## Densities of states at the Fermi level calculated for crystals that contain silicon

Using VASP, we computed the densities of states at the Fermi level of 11 crystals that contain silicon at the PBE level. The results are listed in the table. The crystal structures used in these calculations had been relaxed beforehand with PBEsol. The mean atomic mass is determined by the composition and is therefore not an outcome of the calculations.

```json
[
  {"crystal": "Ta3Ir3SiGe2 (P-6)", "DOS at the Fermi level (states/eV per atom)": 0.9, "mean atomic mass (u)": 143.7},
  {"crystal": "Ta3Ni3SiGe2 (P-6)", "DOS at the Fermi level (states/eV per atom)": 0.8, "mean atomic mass (u)": 99.1},
  {"crystal": "YTi2Si2 (P-3m1)", "DOS at the Fermi level (states/eV per atom)": 0.7, "mean atomic mass (u)": 48.2},
  {"crystal": "NbWSi4 (F222)", "DOS at the Fermi level (states/eV per atom)": 0.5, "mean atomic mass (u)": 64.8},
  {"crystal": "CaZrSi2 (Amm2)", "DOS at the Fermi level (states/eV per atom)": 0.5, "mean atomic mass (u)": 46.9},
  {"crystal": "CoPdRuSi6 (I4mm)", "DOS at the Fermi level (states/eV per atom)": 0.4, "mean atomic mass (u)": 48.3},
  {"crystal": "YCd2Si2 (P-3m1)", "DOS at the Fermi level (states/eV per atom)": 0.3, "mean atomic mass (u)": 74.0},
  {"crystal": "BaSi (Cmcm)", "DOS at the Fermi level (states/eV per atom)": 0.3, "mean atomic mass (u)": 82.7},
  {"crystal": "HfWSi4 (F222)", "DOS at the Fermi level (states/eV per atom)": 0.3, "mean atomic mass (u)": 79.1},
  {"crystal": "NiPdSi2 (P2_1)", "DOS at the Fermi level (states/eV per atom)": 0.3, "mean atomic mass (u)": 55.3},
  {"crystal": "PdSi (I4/mcm)", "DOS at the Fermi level (states/eV per atom)": 0.2, "mean atomic mass (u)": 67.3}
]
```

Across the crystals listed, the mean atomic mass gives no reliable indication of the density of states at the Fermi level.